For 11 crystals that contain cadmium, the effective electron mass, formation energy, band gap and mean nearest-neighbour distance were calculated with LDA, using VASP 6.6.1. The results are collected in the following table.

<table>
<tr><th>crystal</th><th>structure</th><th>electron mass (mₑ)</th><th>formation energy (eV/atom)</th><th>band gap (eV)</th><th>mean nearest-neighbour distance (Å)</th></tr>
<tr><td>CdI2</td><td>P6_3mc</td><td>0.379</td><td>−0.89</td><td>1.98</td><td>2.9465</td></tr>
<tr><td>Rb4Ca3CdCl12</td><td>Im-3m</td><td>0.451</td><td>−2.23</td><td>4.41</td><td>2.7960</td></tr>
<tr><td>CdPbSe2</td><td>P3m1</td><td>0.321</td><td>−0.36</td><td>0.70</td><td>2.6757</td></tr>
<tr><td>ScCdS2Cl</td><td>P2/m</td><td>0.264</td><td>−1.23</td><td>0.77</td><td>2.5241</td></tr>
<tr><td>Sc2CdS4</td><td>Ama2</td><td>1.133</td><td>−1.49</td><td>1.66</td><td>2.4678</td></tr>
<tr><td>Be4CdTe5</td><td>I-4m2</td><td>0.372</td><td>−0.32</td><td>1.58</td><td>2.4576</td></tr>
<tr><td>Zn5Cd3S8</td><td>Pm</td><td>0.151</td><td>−0.79</td><td>1.52</td><td>2.3307</td></tr>
<tr><td>YInCdO4</td><td>R3m</td><td>0.207</td><td>−2.30</td><td>1.07</td><td>2.1634</td></tr>
<tr><td>HfCdN2</td><td>P3m1</td><td>0.238</td><td>−1.09</td><td>1.29</td><td>2.1481</td></tr>
<tr><td>Mg4CdHgO6</td><td>P2/m</td><td>0.266</td><td>−2.31</td><td>1.24</td><td>2.1283</td></tr>
<tr><td>Mg6ZnCdO8</td><td>Cmmm</td><td>0.327</td><td>−2.67</td><td>1.96</td><td>2.0649</td></tr>
</table>

The band gap ranged from 0.70 eV for CdPbSe2 to 4.41 eV for Rb4Ca3CdCl12. Where the effective electron mass was larger, the band gap was mostly larger too. An exception was found in CdPbSe2 and Zn5Cd3S8. Although the effective electron mass was larger for CdPbSe2 (0.321 mₑ) than for Zn5Cd3S8 (0.151 mₑ), the band gap of CdPbSe2 was smaller: 0.70 eV against 1.52 eV.